## Band gaps of crystals of space group C2/m that contain tin from calculation

This table holds calculated values, not measured ones: the band gaps of 8 crystals of space group C2/m that contain tin, obtained with optB88-vdW in VASP. The geometries were fixed in advance by a relaxation with r2SCAN, and these calculations used them as they were. The column for mean atomic mass needs no calculation. It follows from the formula of each crystal.

<table>
<tr><th>crystal</th><th>band gap (eV)</th><th>mean atomic mass (u)</th></tr>
<tr><td>HgSn5Se6</td><td>0.000</td><td>105.66</td></tr>
<tr><td>Al2Ga2SnO8</td><td>3.063</td><td>33.85</td></tr>
<tr><td>Ni3Sn4</td><td>0.000</td><td>92.99</td></tr>
<tr><td>HfSn3O8</td><td>2.053</td><td>55.22</td></tr>
<tr><td>Pd3Sn4</td><td>0.000</td><td>113.44</td></tr>
<tr><td>GeSn3O8</td><td>1.108</td><td>46.40</td></tr>
<tr><td>SiSn3O8</td><td>1.505</td><td>42.68</td></tr>
<tr><td>GeSn5Se6</td><td>0.000</td><td>95.00</td></tr>
</table>

Of the crystals in the table, 4 contain oxygen. Their mean band gap is 1.932 eV, while the others average 0.000 eV. As a tendency, the band gap falls as the mean atomic mass rises in this table. HfSn3O8 and GeSn3O8 go against this: with 55.22 u against 46.40 u, HfSn3O8 has the higher mean atomic mass, while its band gap (2.053 eV) is larger than that of GeSn3O8 (1.108 eV).